Calculated defect formation energy and outward shift of the neighbours of point defects in crystals that contain selenium

We report the defect formation energy and outward shift of the neighbours of 10 point defects in crystals that contain selenium, calculated at the PET-OMat-S+D3(BJ) level with UPET.

| crystal | crystal structure | defect | defect formation energy (eV) | mean outward shift of neighbours (Å) |
|---|---|---|---|---|
| Al2SeS | P-6m2 | Al-on-Se antisite, cell of 32 atoms | 3.600 | 0.36 |
| Hf3SeS5 | P31m | S vacancy (site 1 of 2), cell of 26 atoms | 3.657 | 0.25 |
| Ga2SeS | R3m | Se-on-Ga antisite (next to 1 Ga and 3 Se), cell of 28 atoms | 2.760 | 0.21 |
| Sn2SeS3 | – | Sn-on-Se antisite, sheet, cell of 36 atoms | 1.344 | 0.12 |
| Hf3Se2S4 | P-3m1 | Se-on-S antisite (site 1 of 2), cell of 36 atoms | 0.551 | 0.03 |
| Zn3Hg3TeSe5 | P3m1 | Se-on-Hg antisite (next to 4 Se), cell of 36 atoms | 1.063 | -0.01 |
| GaIn3Se3S | P3m1 | S-on-Se antisite (site 1 of 3), cell of 32 atoms | -0.262 | -0.03 |
| ZrHf3Se8 | C2/m | Hf vacancy (site 2 of 2), cell of 23 atoms | 7.069 | -0.04 |
| MgZnSe2 | P3m1 | Mg vacancy, cell of 35 atoms | 4.542 | -0.25 |
| Ga3InSe4 | P3m1 | Se vacancy (site 4 of 4), cell of 31 atoms | 3.013 | -0.25 |

The 6 crystals that contain sulfur have a mean outward shift of the neighbours of 0.16 Å, compared with -0.14 Å for the remainder. The outward shift of the neighbours and the defect formation energy do not appear to be related in any systematic way here. Energies are quoted for neutral defects, with the pure elements serving as the reference for exchanged atoms.